**Change in volume per atom and distance to the site's neighbours for a set of point defects in crystals that contain cadmium**

Calculations with PBE in the unnamed plane-wave code supply the change in volume per atom and distance to the site's neighbours of 10 point defects in crystals that contain cadmium, and these values make up the table below.

| crystal | crystal structure | defect | change in volume (%) | mean distance to neighbours (Å) |
|---|---|---|---|---|
| NbVZnCdO7 | P1 | Al-doped, cell of 44 atoms | -3.29 | 2.072 |
| Zn3CdO4 | P3m1 | 16.7% Al | -2.64 | 1.898 |
| CdHgS2 | Cm | Cu-doped, cell of 36 atoms | -2.17 | 2.336 |
| Cd4SeS3 | Pmm2 | Mn-doped, cell of 32 atoms | -1.19 | 2.434 |
| Zn5CdO6 | P3m1 | Cu-doped, cell of 36 atoms | -0.16 | 2.000 |
| MgCd2SeS2 | P3m1 | 25% P | -0.05 | 2.592 |
| Mg2ZnCd4HgTe8 | Imm2 | 6.25% Sb | -0.01 | 2.782 |
| ZnCdAs4 | F222 | Ge-doped, cell of 24 atoms | 0.21 | 2.565 |
| GaInCdSe4 | I-4 | Sn-doped, cell of 35 atoms | 2.33 | 2.716 |
| CdHgTeS | P-4m2 | Cl-doped, cell of 32 atoms | 2.49 | 3.027 |

The change in volume per atom is largest for Cl-doped CdHgTeS, which reaches 2.49 %, and smallest for Al-doped NbVZnCdO7, which has -3.29 %. On the whole, crystals with a larger change in volume per atom also have a larger distance to the site's neighbours. Consider, as a counterexample, Cu-doped Zn5CdO6 and Cu-doped CdHgS2. The change in volume per atom is -0.16 % for Cu-doped Zn5CdO6 and -2.17 % for Cu-doped CdHgS2, whereas the distance to the site's neighbours is 2.000 Å and 2.336 Å, so the distance to the site's neighbours of Cu-doped Zn5CdO6 is smaller despite its larger change in volume per atom. If we separate the 3 crystals that contain oxygen from the rest, we find a mean change in volume per atom of -2.03 % for them and of 0.23 % for the others.